### Elemental crystals: density of states near the Fermi level and volume per atom

For 9 elemental crystals we calculated the density of states near the Fermi level and volume per atom with RPBE+D3 in GPAW 26.7.0, and the results are gathered in the table below.

| crystal | structure | DOS within 0.2 eV of the Fermi level (states/eV per atom) | volume per atom (Å³) |
|---|---|---|---|
| Na | hcp | 0.480 | 38.237 |
| Bi | Pm-3m | 0.566 | 34.467 |
| Lu | hcp | 1.734 | 29.145 |
| Sb | P6/mmm | 0.560 | 28.584 |
| Sn | P6/mmm | 0.515 | 28.133 |
| Mg | hcp | 0.435 | 23.398 |
| Li | hcp | 0.489 | 20.149 |
| Au | bcc | 0.296 | 18.550 |
| Au | fcc | 0.293 | 18.405 |

The volume per atom ranges from 18.405 Å³ for Au (fcc) up to 38.237 Å³ for Na. Crystals with a larger volume per atom mostly have a higher density of states near the Fermi level as well, although the trend is not strict. Na and Sb break the pattern: Na has the larger volume per atom of the two (38.237 Å³ versus 28.584 Å³), and still its density of states near the Fermi level (0.480 states/eV per atom) is lower than that of Sb (0.560 states/eV per atom). Lu and Sb match closely in volume per atom (29.145 Å³ versus 28.584 Å³) but are well apart in density of states near the Fermi level, where Lu has 1.734 states/eV per atom and Sb has 0.560 states/eV per atom.